### Point defects in crystals that contain antimony, computed distance to the site's neighbours and change in volume per atom

The table lists the distance to the site's neighbours and change in volume per atom of 12 point defects in crystals that contain antimony, calculated with r2SCAN in the unnamed code.

<table>
<tr><th>crystal</th><th>crystal structure</th><th>defect</th><th>mean distance to neighbours (Å)</th><th>change in volume (%)</th></tr>
<tr><td>TaGa2SbO8</td><td>Cmmm</td><td>Ge-doped, cell of 48 atoms</td><td>1.92</td><td>0.08</td></tr>
<tr><td>Ga3SbAs2</td><td>P3m1</td><td>5.56% C</td><td>2.07</td><td>−2.49</td></tr>
<tr><td>InCdSbS</td><td>R3m</td><td>Cu-doped, cell of 28 atoms</td><td>2.47</td><td>−3.12</td></tr>
<tr><td>Al6InSb7</td><td>R3m</td><td>3.57% Si</td><td>2.48</td><td>−0.90</td></tr>
<tr><td>AlGa2InSb4</td><td>Pmm2</td><td>12.5% Ge</td><td>2.56</td><td>−2.76</td></tr>
<tr><td>GaHgSbTe</td><td>R3m</td><td>12.5% Se</td><td>2.68</td><td>−1.08</td></tr>
<tr><td>Al2Ga4SbAs5</td><td>Pm</td><td>Te-doped, cell of 48 atoms</td><td>2.70</td><td>0.85</td></tr>
<tr><td>In7SbAs6</td><td>I-4m2</td><td>14.3% Sn</td><td>2.75</td><td>2.04</td></tr>
<tr><td>AlGa2Sb3</td><td>C222_1</td><td>6.25% Mg</td><td>2.76</td><td>0.51</td></tr>
<tr><td>ZnSb</td><td>Pbca</td><td>12.5% Ga</td><td>2.81</td><td>1.71</td></tr>
<tr><td>GaIn3Sb4</td><td>I-42m</td><td>Pb-doped, cell of 32 atoms</td><td>2.95</td><td>2.68</td></tr>
<tr><td>La5Sb3</td><td>P6_3/mcm</td><td>Sr-doped, cell of 32 atoms</td><td>3.43</td><td>0.40</td></tr>
</table>

Of all entries, Pb-doped GaIn3Sb4 shows the largest change in volume per atom (2.68 %) and Cu-doped InCdSbS the smallest change in volume per atom (−3.12 %). In most cases, the change in volume per atom is larger where the distance to the site's neighbours is larger. AlGa2InSb4 with 12.5% Ge runs against this: its distance to the site's neighbours is larger than that of Ge-doped TaGa2SbO8 (2.56 Å against 1.92 Å), yet its change in volume per atom is smaller (−2.76 % against 0.08 %).